### Comparison of crystals that contain gallium by band gaps

Listed are 10 crystals that contain gallium together with their band gaps. The numbers come from calculations with PBEsol, run in Elk. The geometries used here come from an earlier relaxation with HSE06, not with the method that produced the tabulated values. The mean atomic mass is not a calculated result. It follows directly from the chemical formula.

| crystal | mean atomic mass (u) | band gap (eV) |
|---|---|---|
| AlGaAu2Se4 (I-4) | 100.8 | 0.0 |
| GaAs (wurtzite) | 72.3 | 0.4 |
| GaAs (zinc blende) | 72.3 | 0.3 |
| AlGaCu2Se4 (I-4) | 67.5 | 0.5 |
| Ga4Si2SeS (I-4) | 55.8 | 1.1 |
| Ga2SiS (I-42d) | 49.9 | 1.3 |
| GaBAsP (R3m) | 46.6 | 0.6 |
| GaN (zinc blende) | 41.9 | 1.7 |
| GaN (wurtzite) | 41.9 | 1.9 |
| GaAlN2 (P3m1) | 31.2 | 2.9 |

The band gap mostly runs against the mean atomic mass. Crystals whose mean atomic mass is higher generally show a smaller band gap. There are exceptions, Ga4Si2SeS among them. Its mean atomic mass (55.8 u) is higher than that of GaBAsP (46.6 u), while its band gap (1.1 eV) is larger than that of GaBAsP (0.6 eV). Among these crystals, 3 contain nitrogen. Their mean band gap is 2.2 eV, while the rest have a mean band gap of 0.6 eV. The largest band gap in the table belongs to GaAlN2, at 2.9 eV. At the other end, AlGaAu2Se4 has the smallest band gap, at 0.0 eV.

With PBEsol, calculated band gaps usually come out too small compared with measurement.